Density of states near the Fermi level, Debye temperature, mean nearest-neighbour distance and Drude plasma energy for a set of crystals of space group Pmm2 that contain carbon

The density of states near the Fermi level, Debye temperature, mean nearest-neighbour distance and Drude plasma energy of 10 crystals of space group Pmm2 that contain carbon were computed with PBEsol in the unnamed code. The table collects the results.

| crystal | DOS within 0.2 eV of the Fermi level (states/eV per atom) | elastic Debye temperature (K) | mean nearest-neighbour distance (Å) | Drude plasma energy (eV) |
|---|---|---|---|---|
| Ta2SiC | 0.55 | 378.5 | 2.3423 | 3.93 |
| TaWSiC | 0.41 | 391.3 | 2.2979 | 4.27 |
| W2SiC | 0.49 | 391.5 | 2.2750 | 3.85 |
| TiWSiC | 0.80 | 420.0 | 2.2763 | 3.63 |
| WMoSiC | 0.46 | 472.2 | 2.2734 | 4.32 |
| VWSiC | 0.57 | 476.3 | 2.2165 | 3.47 |
| TiTaCN | 0.80 | 554.7 | 2.1887 | 4.08 |
| TaNbCN | 0.53 | 618.1 | 2.2289 | 4.60 |
| TaWCN | 0.08 | 631.6 | 2.2000 | 1.94 |
| TaMoCN | 0.11 | 693.5 | 2.1955 | 2.19 |

At 693.5 K, the Debye temperature of TaMoCN is the highest in the set. The Debye temperature of Ta2SiC is the lowest, at 378.5 K. In general, a higher Debye temperature goes with a smaller mean nearest-neighbour distance, with some exceptions. An exception is TaWCN. Its Debye temperature is higher than that of TiTaCN (631.6 K against 554.7 K), but its mean nearest-neighbour distance is larger: 2.2000 Å against 2.1887 Å. The 6 crystals that contain silicon have a mean Debye temperature of 421.6 K. The others have a mean of 624.5 K.